Point defects in crystals that contain indium: maximum shift of a host atom and outward shift of the neighbours

This table lists the maximum shift of a host atom and outward shift of the neighbours of 9 point defects in crystals that contain indium, calculated with PBE in VASP.

```json
[
  {"crystal": "Ga2InAs3", "crystal structure": "P3m1", "defect": "Ga vacancy (site 2 of 2), cell of 23 atoms", "max. shift of a host atom (Å)": 0.488, "mean outward shift of neighbours (Å)": -0.241},
  {"crystal": "AlGaInAs3", "crystal structure": "P3m1", "defect": "In-on-As antisite (next to 1 Al and 3 In), cell of 24 atoms", "max. shift of a host atom (Å)": 0.314, "mean outward shift of neighbours (Å)": 0.131},
  {"crystal": "AlGaIn2Sb4", "crystal structure": "P-4m2", "defect": "Ga-on-Sb antisite (next to 2 Ga and 2 In), cell of 32 atoms", "max. shift of a host atom (Å)": 0.196, "mean outward shift of neighbours (Å)": -0.142},
  {"crystal": "Ga3InN4", "crystal structure": "P6_3mc", "defect": "In vacancy, cell of 31 atoms", "max. shift of a host atom (Å)": 0.194, "mean outward shift of neighbours (Å)": 0.145},
  {"crystal": "Li2LuIn", "crystal structure": "Heusler", "defect": "In-on-Li antisite, cell of 32 atoms", "max. shift of a host atom (Å)": 0.126, "mean outward shift of neighbours (Å)": 0.109},
  {"crystal": "In2SbAs", "crystal structure": "P-4m2", "defect": "In-on-Sb antisite, +2% biaxial strain in the (001) plane, cell of 32 atoms", "max. shift of a host atom (Å)": 0.083, "mean outward shift of neighbours (Å)": -0.016},
  {"crystal": "AlIn2As2P", "crystal structure": "Cm", "defect": "P-on-As antisite (next to 2 Al and 2 In), cell of 36 atoms", "max. shift of a host atom (Å)": 0.074, "mean outward shift of neighbours (Å)": -0.066},
  {"crystal": "InPt5As", "crystal structure": "P4/mmm", "defect": "As-on-In antisite, cell of 28 atoms", "max. shift of a host atom (Å)": 0.026, "mean outward shift of neighbours (Å)": -0.016},
  {"crystal": "Al2Ga2InSb5", "crystal structure": "R3m", "defect": "Ga-on-Al antisite (site 2 of 2), cell of 30 atoms", "max. shift of a host atom (Å)": 0.003, "mean outward shift of neighbours (Å)": -0.003}
]
```

The outward shift of the neighbours does not follow the maximum shift of a host atom in any evident way within this set. The In vacancy in Ga3InN4 shows the largest outward shift of the neighbours in the set, 0.145 Å, while the Ga vacancy in Ga2InAs3 shows the smallest, −0.241 Å.